The band gaps shown for these 18 crystals of three elements come from evGW0@PBEsol calculations run in VASP 6.6.1. The crystal structures were relaxed with HSE06 beforehand. The mean atomic mass is derived from the formula alone.

```json
[
  {"crystal": "Ge4Te3Se (Cm)", "band gap (eV)": 0.5, "mean atomic mass (u)": 94},
  {"crystal": "CuBSe2 (I-42d)", "band gap (eV)": 2.1, "mean atomic mass (u)": 58},
  {"crystal": "B2SbAs (P3m1)", "band gap (eV)": 1.0, "mean atomic mass (u)": 55},
  {"crystal": "B2SbAs (Cm)", "band gap (eV)": 1.2, "mean atomic mass (u)": 55},
  {"crystal": "W3MoO12 (I4mm)", "band gap (eV)": 1.4, "mean atomic mass (u)": 52},
  {"crystal": "CdSiP2 (I-42d)", "band gap (eV)": 1.9, "mean atomic mass (u)": 51},
  {"crystal": "GaCuS2 (I-42d)", "band gap (eV)": 1.9, "mean atomic mass (u)": 49},
  {"crystal": "ScAgO2 (P6_3/mmc)", "band gap (eV)": 3.8, "mean atomic mass (u)": 46},
  {"crystal": "CuBS2 (I-42d)", "band gap (eV)": 2.5, "mean atomic mass (u)": 35},
  {"crystal": "B4SbP3 (I-42m)", "band gap (eV)": 1.6, "mean atomic mass (u)": 32},
  {"crystal": "Sc5GaN6 (C2/m)", "band gap (eV)": 1.6, "mean atomic mass (u)": 32},
  {"crystal": "NbAlO4 (C2/m)", "band gap (eV)": 6.2, "mean atomic mass (u)": 31},
  {"crystal": "Li2SnF6 (P321)", "band gap (eV)": 10.5, "mean atomic mass (u)": 27},
  {"crystal": "B4AsP3 (I-42m)", "band gap (eV)": 1.8, "mean atomic mass (u)": 26},
  {"crystal": "Ga2B3N5 (Cm)", "band gap (eV)": 4.2, "mean atomic mass (u)": 24},
  {"crystal": "Na2CO3 (P6_3/mmc)", "band gap (eV)": 6.4, "mean atomic mass (u)": 18},
  {"crystal": "Li2SiF6 (P321)", "band gap (eV)": 13.6, "mean atomic mass (u)": 17},
  {"crystal": "Li2CO3 (P6_3/mmc)", "band gap (eV)": 6.8, "mean atomic mass (u)": 12}
]
```

The band gap ranges from 0.5 eV for Ge4Te3Se to 13.6 eV for Li2SiF6. Crystals with a higher mean atomic mass tend to have a smaller band gap, though not in every case. ScAgO2 has a higher mean atomic mass than B4AsP3 (46 u against 26 u). Its band gap, at 3.8 eV, is nevertheless larger than the 1.8 eV of B4AsP3.